Crystals of space group Cm that contain fluorine: maximum atomic spin moments

The following table presents calculated values of the maximum atomic spin moments for 12 crystals of space group Cm that contain fluorine. The calculations were performed in VASP 6.6.1 with r2SCAN. Structural relaxation had been carried out beforehand with PBE+U, and the resulting structures were used without further change. The column for the mean atomic mass is derived from the formula of each crystal rather than from the calculations.

```
crystal,mean atomic mass (u),max. spin moment of an atom (μB)
LiV2OF7,23.4,1.01
V7NiO12F4,28.5,1.80
V5NiO9F3,28.6,1.77
Mn6O7F5,29.8,3.81
K2Co2O3F2,31.3,2.82
Sr4Mg3NiF16,32.8,1.77
Sr4Mg3CoF16,32.8,2.75
V4Cd2O9F2,35.9,1.12
BaSr3Ni4F16,39.1,1.76
BaSr3Co4F16,39.2,2.77
Ba3CaMn4F16,40.7,4.62
Ba4Mg3NiF16,41.0,1.77
```

The maximum atomic spin moment ranges from 1.01 μB for LiV2OF7 to 4.62 μB for Ba3CaMn4F16. Within this table, the maximum atomic spin moment and the mean atomic mass show no clear relation to each other. A similar maximum atomic spin moment, 2.82 μB for K2Co2O3F2 and 2.77 μB for BaSr3Co4F16, does not imply a similar mean atomic mass: the values are 31.3 u and 39.2 u.